Here we look at 7 crystals of space group P2_12_12. Their volume per atom, formation energy, lattice parameter c and density were calculated in MACE with MACE-MPA-0, and the table below shows the results.

```
crystal	volume per atom (Å³)	formation energy (eV/atom)	c (Å)	density (g/cm³)
Y4S5O	22.6	-2.281	6.56	3.92
Y4SO5	16.2	-3.299	6.02	4.80
HfSnO4	12.4	-2.733	5.78	8.08
HfTiO4	11.5	-3.425	5.69	6.99
ZrSiO4	10.3	-2.947	5.38	4.95
SnSiO4	10.0	-2.132	5.46	5.84
SiGeO4	8.7	-2.218	5.24	5.25
```

Of all the crystals here, Y4S5O has the largest lattice parameter c (6.56 Å), while SiGeO4 has the smallest (5.24 Å). On the whole, the lattice parameter c rises along with the volume per atom: where the volume per atom is larger, the lattice parameter c is usually larger too. Contrary to this tendency, ZrSiO4 has a larger volume per atom than SnSiO4 (10.3 Å³ against 10.0 Å³), while its lattice parameter c is smaller (5.38 Å against 5.46 Å).